## Formation energy, Young's modulus and volume per atom across a set of crystals that contain lead

The table below lists the calculated formation energy, Young's modulus and volume per atom of 12 crystals that contain lead, obtained with SevenNet-l3i5 in SevenNet.

| crystal | formation energy (eV/atom) | Young's modulus (GPa) | volume per atom (Å³) |
|---|---|---|---|
| Sn3PbTe4 (Pm-3m) | −0.322 | 55.3 | 33.591 |
| Si3Pb4C (P3m1) | 0.784 | 32.8 | 28.668 |
| Ca4Mg3Ge4Pb (P-43m) | −0.462 | 50.6 | 26.660 |
| GePb2S3 (P-3m1) | −0.408 | 75.8 | 24.763 |
| MgPbSeS (P4/mmm) | −0.769 | 76.1 | 24.621 |
| BaPbSO5 (Cm) | −1.902 | 33.4 | 17.824 |
| Ba2PbBiO6 (C2/m) | −1.772 | 111.4 | 16.875 |
| Ba3TaPb2O9 (P4/mmm) | −2.173 | 148.9 | 16.160 |
| NbPbO3 (cubic perovskite) | −1.921 | 165.0 | 13.951 |
| Sr2TiPbO6 (P4/mmm) | −2.344 | 186.9 | 13.944 |
| TiNbPb2O6 (P4/mmm) | −2.119 | 184.3 | 13.242 |
| SiGe2PbO8 (P2) | −1.558 | 173.3 | 10.229 |

The highest Young's modulus in the table belongs to Sr2TiPbO6 (186.9 GPa), and the lowest to Si3Pb4C (32.8 GPa). There is a general trend for the Young's modulus to be lower where the volume per atom is larger. Still, there are departures from the trend, such as Sn3PbTe4 and BaPbSO5. Here Sn3PbTe4 has the larger volume per atom, at 33.591 Å³ against 17.824 Å³, while its Young's modulus is higher, at 55.3 GPa against 33.4 GPa. The 7 crystals that contain oxygen have a mean Young's modulus of 143.3 GPa, compared with 58.1 GPa for the rest.